### Minimum direct gaps for a set of crystals of space group P-3m1

The minimum direct gaps of 9 crystals of space group P-3m1 were computed with VASP 6.6.1, using HSE03, and are shown in the following table. We took the crystal structures from an earlier relaxation with PBE. The mean atomic mass is given by the formula of each crystal and was not computed.

| crystal | mean atomic mass (u) | minimum direct gap (eV) |
|---|---|---|
| SrMg2Sb2 | 76.0 | 2.00 |
| SrMg2CdH8 | 21.4 | 3.04 |
| RbAgI2 | 111.8 | 3.17 |
| SrCaMg2H8 | 15.4 | 3.25 |
| KInBr2 | 78.4 | 3.33 |
| RbAgBr2 | 88.3 | 3.38 |
| RbAgCl2 | 66.1 | 3.87 |
| KTlBr2 | 100.8 | 3.94 |
| La2O3 | 65.2 | 5.23 |

Knowing the minimum direct gap of a crystal in this table tells little about its mean atomic mass. Along RbAgCl2 3.87 eV, RbAgBr2 3.38 eV, RbAgI2 3.17 eV, where only one element moves down its group, the minimum direct gap falls step by step.